We consider here 20 point defects in crystals that contain magnesium, whose distance to the site's neighbours and maximum gap near the Fermi level were computed with PBEsol in VASP and are listed in the table that follows.

```
crystal     crystal structure                                                                defect  mean distance to neighbours (Å)  max. gap near the Fermi level (eV)
Mg2SO                  P4/mmm   Cl-doped, +0.5% biaxial strain in the (001) plane, cell of 32 atoms                           2.4555                                 2.9
MgCdSn2O6                  R3                                            Tl-doped, cell of 40 atoms                           2.3935                                 1.3
Mg2SiGeN4                P2_1                                            Sb-doped, cell of 32 atoms                           2.0749                                 2.4
MgTe                 wurtzite                                                              12.5% Ga                           2.7923                                 0.9
MgZn2O3                    R3                                            Ga-doped, cell of 24 atoms                           1.8912                                 1.2
Mg2VBr6                 P-31m                                                              16.7% Se                           2.5225                                 0.5
Mg3ZnO4                    Cm                   8.33% Al, −1.5% biaxial strain in the (11-20) plane                           1.8027                                 1.8
MgF2                 P4_2/mnm      S-doped, −1% biaxial strain in the (001) plane, cell of 24 atoms                           2.3278                                 3.7
KMgP                   P4/nmm                                            Sr-doped, cell of 24 atoms                           3.5084                                 1.5
MgCd5Se4S2               P3m1                                                              6.67% Ga                           2.5206                                 0.6
MgCdTe2                  P3m1  Sb-doped, +1.6% biaxial strain in the (0001) plane, cell of 36 atoms                           2.7757                                 1.1
MgZnCdO3               P2_1/m                                            Ga-doped, cell of 24 atoms                           2.1165                                 0.8
MgCd3Se2S2               Cmm2                                            Cu-doped, cell of 32 atoms                           2.3421                                 0.8
Mg2Zn3CdO6                 Cm                                                              16.7% Ga                           1.8917                                 0.9
Mg2Ti3O8               P6_3mc                                            Ag-doped, cell of 26 atoms                           2.1121                                 1.5
MgZnO2                   R-3m   N-doped, +2.4% biaxial strain in the (0001) plane, cell of 28 atoms                           2.1351                                 1.7
MgO                 rock salt                                                              12.5% Bi                           2.3628                                 2.8
MgS                  wurtzite                                                              4.17% As                           2.5950                                 2.2
MgGaInO4                  R3m                                                               6.25% N                           2.1639                                 1.3
Mg2Cd2Te3S               Pmm2                                            Ga-doped, cell of 32 atoms                           2.7261                                 1.0
```

At 3.5084 Å, the distance to the site's neighbours of Sr-doped KMgP is the largest in the table, whereas that of Mg3ZnO4 with 8.33% Al, at 1.8027 Å, is the smallest. One looks in vain here for a systematic link between the distance to the site's neighbours and the maximum gap near the Fermi level. S-doped MgF2 and Cu-doped MgCd3Se2S2 have almost the same distance to the site's neighbours (2.3278 Å and 2.3421 Å), but clearly different maximum gaps near the Fermi level: 3.7 eV and 0.8 eV. If one separates the 5 crystals that contain zinc from the others, the mean distance to the site's neighbours is 1.9674 Å in the first group and 2.5115 Å in the second.